# Minimum direct gap and electron affinity across a set of films with (10-11) faces that contain germanium

Using VASP at the PBEsol level, we computed the minimum direct gap and electron affinity of 6 films with (10-11) faces that contain germanium. The table collects these results.

<table>
<tr><th>crystal</th><th>crystal structure</th><th>film</th><th>minimum direct gap (eV)</th><th>electron affinity (eV)</th></tr>
<tr><td>SiGe3(10-11)</td><td>R-3m</td><td>6.8 Å, H-capped</td><td>1.194</td><td>3.531</td></tr>
<tr><td>Ge(10-11)</td><td>P6_3/mmc</td><td>10.9 Å, H-capped</td><td>0.792</td><td>3.728</td></tr>
<tr><td>ZrGe2O6(10-11)</td><td>P-31m</td><td>12.4 Å</td><td>3.247</td><td>3.945</td></tr>
<tr><td>GeBi2Te2Se2(10-11)</td><td>R-3m</td><td>3.6 Å</td><td>0.322</td><td>4.191</td></tr>
<tr><td>Ge2Sn(10-11)</td><td>P-3m1</td><td>6.9 Å, H-capped</td><td>0.313</td><td>4.234</td></tr>
<tr><td>GeS2(10-11)</td><td>P3_221</td><td>8.0 Å</td><td>0.689</td><td>5.604</td></tr>
</table>

No crystal in the table exceeds GeS2(10-11) in electron affinity (5.604 eV), and none falls below SiGe3(10-11) (3.531 eV). In most cases, the crystal with the larger minimum direct gap has the smaller electron affinity. A counterexample is found in ZrGe2O6(10-11) and SiGe3(10-11): 3.247 eV against 1.194 eV in minimum direct gap, so ZrGe2O6(10-11) has the larger minimum direct gap, but 3.945 eV against 3.531 eV in electron affinity, so its electron affinity is larger.